Maximum atomic spin moment and density of states near the Fermi level of films with (100) faces

Listed here are 9 films with (100) faces with their maximum atomic spin moment and density of states near the Fermi level. The values come from calculations with PBE, run in FLEUR MaX-R8.1. Relaxed structures served as input, obtained beforehand with PBEsol.

| crystal | crystal structure | film | max. spin moment of an atom (μB) | DOS within 0.2 eV of the Fermi level (states/eV per atom) |
|---|---|---|---|---|
| VPt3(100) | I4/mmm | 7.7 Å | 1.1 | 1.119 |
| FeNi(100) | C2/m | 16.2 Å | 2.8 | 0.949 |
| CoRh2Ru(100) | – | 8 Å, Ru at the surface | 1.5 | 1.518 |
| Fe3CoRu(100) | – | 11 Å, Ru at the surface | 2.5 | 1.191 |
| V2Mo3Si10(100) | – | 8 Å, V at the surface | 1.0 | 0.614 |
| Fe4Co(100) | – | 11 Å, Fe at the surface | 2.8 | 0.704 |
| FeCo3(100) | P2/m | 8.4 Å | 2.8 | 1.083 |
| TiAu2(100) | I4/mmm | 8.5 Å | 0.9 | 0.840 |
| CoIr2(100) | Immm | 6.7 Å | 1.7 | 1.297 |

Across these crystals, densities of states near the Fermi level and maximum atomic spin moments vary without evident connection.